# Exercise: mean nearest-neighbour distance, density and maximum zone-centre phonon frequency without LO shift for crystals of space group P4/mmm

The table lists the mean nearest-neighbour distance, density and maximum zone-centre phonon frequency without LO shift of 10 crystals of space group P4/mmm. All values were calculated with MACE-MPA-0 in MACE 0.3.16.

<table>
<tr><th>crystal</th><th>mean nearest-neighbour distance (Å)</th><th>density (g/cm³)</th><th>max. phonon at Γ, no LO shift (cm⁻¹)</th></tr>
<tr><td>MnFe2Pt9</td><td>2.757</td><td>17.7</td><td>200.0</td></tr>
<tr><td>FeCo2Pt3</td><td>2.671</td><td>15.3</td><td>236.4</td></tr>
<tr><td>MnNi6Pt</td><td>2.533</td><td>10.6</td><td>240.0</td></tr>
<tr><td>Tl2PdCl4</td><td>2.642</td><td>4.6</td><td>303.7</td></tr>
<tr><td>HfTaSi2</td><td>2.607</td><td>9.7</td><td>332.1</td></tr>
<tr><td>Al2CoNi</td><td>2.484</td><td>6.0</td><td>367.6</td></tr>
<tr><td>GaCo6PdN2</td><td>2.009</td><td>8.8</td><td>497.8</td></tr>
<tr><td>ZrHfTi2N4</td><td>2.195</td><td>8.0</td><td>552.8</td></tr>
<tr><td>In3BrO4</td><td>2.310</td><td>6.4</td><td>573.1</td></tr>
<tr><td>Ba2Ti3PbO9</td><td>2.165</td><td>6.6</td><td>687.9</td></tr>
</table>

The maximum zone-centre phonon frequency without LO shift ranges from 200.0 cm⁻¹ for MnFe2Pt9 to 687.9 cm⁻¹ for Ba2Ti3PbO9. As a rule, the maximum zone-centre phonon frequency without LO shift is lower in the crystals whose mean nearest-neighbour distance is larger. The rule is not strict. In3BrO4 has a larger mean nearest-neighbour distance than GaCo6PdN2 (2.310 Å against 2.009 Å). Yet its maximum zone-centre phonon frequency without LO shift is higher: 573.1 cm⁻¹ against 497.8 cm⁻¹. 3 crystals in the table contain platinum. Their mean maximum zone-centre phonon frequency without LO shift is 225.5 cm⁻¹. The other crystals have a mean maximum zone-centre phonon frequency without LO shift of 473.6 cm⁻¹.